The table covers 13 point defects in crystals that contain scandium. For each one it lists the substitution energy and maximum gap near the Fermi level, as calculated in the unnamed plane-wave code with HSE06.

```
crystal,crystal structure,defect,substitution energy (eV),max. gap near the Fermi level (eV)
Sc2O3,C2/m,"La-doped, cell of 30 atoms",1.9,5.3
ScNbO4,P2/c,"La-doped, cell of 24 atoms",0.7,5.1
CaSc2O4,Cmcm,"In-doped, cell of 42 atoms",5.8,4.3
ScTaO4,P2/c,"Bi-doped, cell of 24 atoms",8.3,4.0
ScV2AgO7,C2,"Nb-doped, cell of 33 atoms",-0.7,3.6
Sc2Ge2O7,C2/m,"In-doped, cell of 33 atoms",4.0,3.3
ScVO4,I4_1/amd,"Se-doped, cell of 36 atoms",4.9,2.9
ScSiSe3,–,"Ge-doped, sheet, cell of 40 atoms",0.5,2.2
SrSc2O4,Cmcm,"Pb-doped, cell of 42 atoms",8.2,1.7
BaScCuSe3,Cmcm,"I-doped, cell of 36 atoms",2.0,1.5
ScN,rock salt,"Cd-doped, cell of 54 atoms",7.2,1.1
Sc4C3,I-43d,"Y-doped, cell of 56 atoms",0.8,1.0
ScZrAgSe4,Imma,"Lu-doped, cell of 28 atoms",-0.2,1.0
```

If you look for a link between maximum gap near the Fermi level and substitution energy in these data, you will not find a clear one. The 8 crystals that contain oxygen have a mean maximum gap near the Fermi level of 3.8 eV. For the others the mean is 1.4 eV. All defects here are neutral. Their energies refer to atoms exchanged with the pure elements.